Density of states near the Fermi level, lattice parameter b and mean nearest-neighbour distance of crystals of space group P2/m

The table below lists the density of states near the Fermi level, lattice parameter b and mean nearest-neighbour distance of 9 crystals of space group P2/m, which I calculated with vdW-DF-cx in SIESTA 5.4.2.

\begin{tabular}{lrrr}
\hline
crystal & DOS within 0.2 eV of the Fermi level (states/eV per atom) & b (Å) & mean nearest-neighbour distance (Å) \\
\hline
HfPtTe4 & 0.376 & 4.003 & 2.7825 \\
VCrTe4 & 0.753 & 3.732 & 2.7054 \\
WSnSe4 & 0.367 & 3.598 & 2.5869 \\
NbPtTe2S2 & 0.553 & 3.389 & 2.5676 \\
TaPtTe2S2 & 0.478 & 3.398 & 2.5628 \\
VPtSe4 & 0.531 & 3.595 & 2.5295 \\
VPtTe2S2 & 0.476 & 3.363 & 2.5042 \\
TiSnS4 & 0.189 & 3.546 & 2.4803 \\
PtWS4 & 0.471 & 3.386 & 2.4055 \\
\hline
\end{tabular}

There was a general tendency for a larger lattice parameter b to go with a larger mean nearest-neighbour distance. One exception was VPtSe4: its lattice parameter b was larger than that of NbPtTe2S2 (3.595 Å against 3.389 Å), yet its mean nearest-neighbour distance was smaller (2.5295 Å against 2.5676 Å). With only one element replaced by the next one down its group, the mean nearest-neighbour distance showed no steady trend (VPtTe2S2 2.5042 Å, NbPtTe2S2 2.5676 Å, TaPtTe2S2 2.5628 Å).